Crystals of space group Pmm2: calculated net spin moment per atom and density of states near the Fermi level

Calculations with r2SCAN, carried out in VASP 6.6.1, provide the net spin moment per atom and density of states near the Fermi level of the 12 crystals of space group Pmm2 listed below. Prior to these calculations, all structures were relaxed with PBEsol.

| crystal | net moment per atom (μB) | DOS within 0.2 eV of the Fermi level (states/eV per atom) |
|---|---|---|
| Mn2Fe3Pt3 | 2.15 | 0.69 |
| Fe3Co5 | 2.01 | 0.96 |
| Fe2CoNi3Pt2 | 1.38 | 0.41 |
| MnCoPt6 | 0.98 | 0.93 |
| Co3Ni3Sn2 | 0.61 | 0.76 |
| KVSO | 0.50 | 0.26 |
| KVSeO | 0.50 | 0.26 |
| TiFeSb2O6 | 0.40 | 0.12 |
| Al4Co2NiIr | 0.18 | 0.26 |
| TiTlSeO | 0.11 | 0.36 |
| ScTiSb2O6 | 0.07 | 0.22 |
| InCuSn2O6 | 0.02 | 0.19 |

A tendency is apparent: where the density of states near the Fermi level is higher, the net spin moment per atom is usually larger as well. The tendency is not followed by MnCoPt6 and Mn2Fe3Pt3. Here MnCoPt6 has the higher density of states near the Fermi level, 0.93 states/eV per atom compared with 0.69 states/eV per atom, while its net spin moment per atom of 0.98 μB is smaller than the value of 2.15 μB for Mn2Fe3Pt3.